Crystals of four elements: mean nearest-neighbour distance, elastic constant C12 and elastic constant C11

This table summarises the mean nearest-neighbour distance, elastic constant C12 and elastic constant C11 of 10 crystals of four elements. The values are not measured but were calculated with SevenNet-0 in SevenNet 0.13.0.

| crystal | structure | mean nearest-neighbour distance (Å) | C12 (GPa) | C11 (GPa) |
|---|---|---|---|---|
| Be7HgTe2S6 | P3m1 | 2.1542 | 46 | 92.53 |
| AlGa2InS6 | R3 | 2.4171 | 77 | 117.76 |
| LiScRhSb | F-43m | 2.7951 | 111 | 122.40 |
| NaNbWO6 | R3 | 1.9569 | 64 | 140.06 |
| Sr2TiN2F2 | I4/mmm | 2.2524 | 61 | 210.22 |
| TaCo3Rh3W | P-4m2 | 2.6255 | 197 | 256.02 |
| TiTaCo9W | P4mm | 2.5263 | 191 | 265.20 |
| Ti2NbAlC2 | P3m1 | 2.2601 | 125 | 282.13 |
| Zn2AlGa3O8 | R-3m | 1.9727 | 126 | 285.32 |
| Ti2SiGeO8 | I-4m2 | 1.7465 | 163 | 339.94 |

Ti2SiGeO8 stands at the upper end of the range, with an elastic constant C11 of 339.94 GPa, and Be7HgTe2S6 at the lower end, with 92.53 GPa. The table shows a broad tendency for the elastic constant C12 to follow the elastic constant C11: where the elastic constant C11 is higher, the elastic constant C12 is usually higher too. Zn2AlGa3O8 departs from this tendency. Its elastic constant C11 is higher than that of TaCo3Rh3W (285.32 GPa against 256.02 GPa), yet its elastic constant C12 is lower (126 GPa against 197 GPa). A similar exception is presented by Sr2TiN2F2 and AlGa2InS6. Of the two, Sr2TiN2F2 has the higher elastic constant C11 (210.22 GPa and 117.76 GPa, respectively), while its elastic constant C12 of 61 GPa is nonetheless lower than the value of 77 GPa obtained for AlGa2InS6. Of the crystals in the table, 4 contain titanium. Their mean elastic constant C11 is 274.37 GPa, while that of the remaining crystals is 169.01 GPa.